The band gap, formation energy and volume per atom of 7 crystals that contain aluminium are given below. These values come from calculations with PBE in VASP. Note on the mass column: it comes from the formula alone, not from the calculations.

```json
[
  {"crystal": "AlIn3AsN3", "structure": "Pmmm", "band gap (eV)": 0.00, "mean atomic mass (u)": 61.05, "formation energy (eV/atom)": 0.27, "volume per atom (Å³)": 15.2},
  {"crystal": "Al4CoNiCu2", "structure": "P4/mmm", "band gap (eV)": 0.00, "mean atomic mass (u)": 44.08, "formation energy (eV/atom)": -0.43, "volume per atom (Å³)": 12.6},
  {"crystal": "Al4CoNiPt2", "structure": "Pm", "band gap (eV)": 0.00, "mean atomic mass (u)": 76.96, "formation energy (eV/atom)": -0.68, "volume per atom (Å³)": 14.0},
  {"crystal": "Al4Ga3BN8", "structure": "Pm", "band gap (eV)": 3.03, "mean atomic mass (u)": 27.50, "formation energy (eV/atom)": -0.90, "volume per atom (Å³)": 10.5},
  {"crystal": "Y4AlInN6", "structure": "Pmmm", "band gap (eV)": 1.00, "mean atomic mass (u)": 48.46, "formation energy (eV/atom)": -1.16, "volume per atom (Å³)": 13.6},
  {"crystal": "YSc2AlN4", "structure": "P4mm", "band gap (eV)": 0.43, "mean atomic mass (u)": 32.73, "formation energy (eV/atom)": -1.50, "volume per atom (Å³)": 11.9},
  {"crystal": "Al2O3", "structure": "Ia-3", "band gap (eV)": 5.22, "mean atomic mass (u)": 20.39, "formation energy (eV/atom)": -2.99, "volume per atom (Å³)": 9.0}
]
```

Next we compare the band gap with the volume per atom. Crystals with a larger band gap mostly have a smaller volume per atom. Y4AlInN6 and Al4CoNiCu2 run against this tendency. Although Y4AlInN6 has the larger band gap (1.00 eV, compared with 0.00 eV for Al4CoNiCu2), its volume per atom of 13.6 Å³ is larger than the 12.6 Å³ of Al4CoNiCu2.

Volumes from PBE tend to be a little larger than measured ones. As a result, the densities come out slightly low.